Below are density of states near the Fermi level and change in volume per atom for 21 point defects in crystals that contain silicon. These are calculated values, obtained with PBEsol in the unnamed plane-wave code.

```
crystal      crystal structure                                         defect  DOS within 0.4 eV of the Fermi level (states/eV per atom)  change in volume (%)
NbSi5C6                   P3m1                                        16.7% B                                                      0.097                  1.90
HfCoNiSi2                 C2/m                     Au-doped, cell of 30 atoms                                                      0.600                  2.38
Ni4Si3Ge                    R3                     Al-doped, cell of 32 atoms                                                      0.369                 -0.61
W3Si5Ge                   Fmm2                     In-doped, cell of 27 atoms                                                      0.191                  2.42
Pd2Si                     Pnma                     Cd-doped, cell of 24 atoms                                                      0.231                  2.05
Ti2NbSi2                P4/mbm                     Sc-doped, cell of 30 atoms                                                      0.542                  1.14
CoSi                 CsCl type                                       6.25% Zn                                                      0.716                  1.46
ThCoSi3                   I4mm                     Al-doped, cell of 25 atoms                                                      0.402                  0.84
FeCo2Si                Heusler                     Rh-doped, cell of 32 atoms                                                      1.081                  1.25
NiPt3Si3Ge                  Pm                     Ga-doped, cell of 32 atoms                                                      0.264                  0.34
Co3PdSi4                    R3                                       12.5% Ga                                                      0.306                  1.25
Si7Ge2SnC6                  Pm                     Sb-doped, cell of 32 atoms                                                      0.154                  2.14
Si3C2                       Cm                                        8.33% B                                                      0.035                 -3.94
VCo4Ni3Si4                  Pm                                       12.5% Cu                                                      0.788                  1.03
Si5Ge3C2                    Cm                     Sb-doped, cell of 30 atoms                                                      0.140                  1.61
ZrTiSiGe                    Pm                                         25% Al                                                      0.419                  1.38
Co3NiSi8                  Cmmm                     Ru-doped, cell of 24 atoms                                                      0.286                  2.39
Ni2Pd2SiGe3                 Pm  25% Mn, +3% biaxial strain in the (001) plane                                                      0.391                  0.87
CoSi2                 fluorite                     Ag-doped, cell of 24 atoms                                                      0.279                  3.79
Hf2SiC                  Pmn2_1                     Al-doped, cell of 32 atoms                                                      0.436                 -0.96
Hf3Ni2Si3                 Cmcm                                       16.7% Ge                                                      0.472                  0.73
```

Knowing the density of states near the Fermi level of a crystal here says little about its change in volume per atom. The density of states near the Fermi level ranges from 0.035 states/eV per atom for Si3C2 with 8.33% B to 1.081 states/eV per atom for Rh-doped FeCo2Si. Averaged over the 5 crystals that contain carbon, the density of states near the Fermi level is 0.172 states/eV per atom. Over the remaining crystals it is 0.459 states/eV per atom.